**Calculated distance to the site's neighbours and gap between filled and empty levels of point defects in crystals that contain tungsten**

For 10 point defects in crystals that contain tungsten, the distance to the site's neighbours and gap between filled and empty levels were calculated with r2SCAN using VASP, and the results are given in the table.

| crystal | crystal structure | defect | mean distance to neighbours (Å) | gap between filled and empty levels (eV) |
|---|---|---|---|---|
| WTe2 | – | 25% Ta, sheet | 2.78 | 0.0 |
| Sr2NiWO6 | I4/m | Zn-doped, cell of 40 atoms | 2.07 | 2.3 |
| WMoSe2S2 | – | 25% Cl, sheet | 2.52 | 0.0 |
| WO3 | P4/nmm | 12.5% Bi | 2.04 | 0.0 |
| CaWO4 | I4_1/a | Mg-doped, cell of 24 atoms | 2.34 | 4.2 |
| HfWO5 | Cc | Nb-doped, cell of 28 atoms | 2.02 | 0.7 |
| W2MoSi6 | C222 | Re-doped, cell of 36 atoms | 2.62 | 0.0 |
| Cu2WS4 | – | 25% As, sheet | 2.40 | 0.0 |
| K2WO4 | C2/m | Mo-doped, cell of 28 atoms | 1.77 | 4.9 |
| MgWO4 | P2/c | Nb-doped, cell of 24 atoms | 2.03 | 0.3 |

In most cases, the gap between filled and empty levels is smaller where the distance to the site's neighbours is larger. The tendency does not hold for Mg-doped CaWO4 and Nb-doped MgWO4. With a distance to the site's neighbours of 2.34 Å, Mg-doped CaWO4 exceeds Nb-doped MgWO4 (2.03 Å), but its gap between filled and empty levels, 4.2 eV, is larger than that of Nb-doped MgWO4, 0.3 eV.

Nearly matching distances to the site's neighbours (2.07 Å and 2.03 Å) are found for Zn-doped Sr2NiWO6 and Nb-doped MgWO4, yet their gaps between filled and empty levels of 2.3 eV and 0.3 eV are clearly distinct. For the remaining crystals the mean gap between filled and empty levels is 0.0 eV, whereas for the 6 crystals that contain oxygen it is 2.1 eV.